**A data brief on crystals that contain selenium: volume per atom and band gap**

For 13 crystals that contain selenium, the volume per atom and band gap were calculated with PBE, using VASP 6.6.1, and are listed in the table.

| crystal | structure | volume per atom (Å³) | band gap (eV) |
|---|---|---|---|
| Cd3SnSe2S2 | P3m1 | 29.8 | 0.855 |
| Zn2Pb4Te5Se | Pm | 34.6 | 0.582 |
| VAu3Se3S | R3m | 27.3 | 0.478 |
| Pb4Se3S | Pmmm | 29.3 | 0.378 |
| Bi2Sb2Te3Se3 | Pm | 33.5 | 0.360 |
| Al4TeSe2S | Cm | 25.2 | 0.000 |
| Co2Pd2Te2SeS | P3m1 | 17.8 | 0.000 |
| Mg2Ge2Te3Se | P4/mmm | 25.7 | 0.000 |
| Fe2SeS | P2_1/m | 15.4 | 0.000 |
| Na4Tl2SeC | R-3m | 25.7 | 0.000 |
| Sn2SeS | Fd-3m | 26.3 | 0.000 |
| Hg4Te2SeS | P4/mmm | 26.3 | 0.000 |
| SnPb3Se4 | Cmmm | 29.5 | 0.000 |

The volume per atom ranges from 15.4 Å³ for Fe2SeS to 34.6 Å³ for Zn2Pb4Te5Se. On the whole, the band gap and the volume per atom rise together: a larger band gap mostly goes with a larger volume per atom.

For VAu3Se3S and Bi2Sb2Te3Se3, the relation is reversed. The band gap of VAu3Se3S is larger (0.478 eV against 0.360 eV), but its volume per atom is smaller (27.3 Å³ against 33.5 Å³). Taking only the 3 crystals that contain lead, the volume per atom averages 31.1 Å³. The remaining crystals average 25.3 Å³.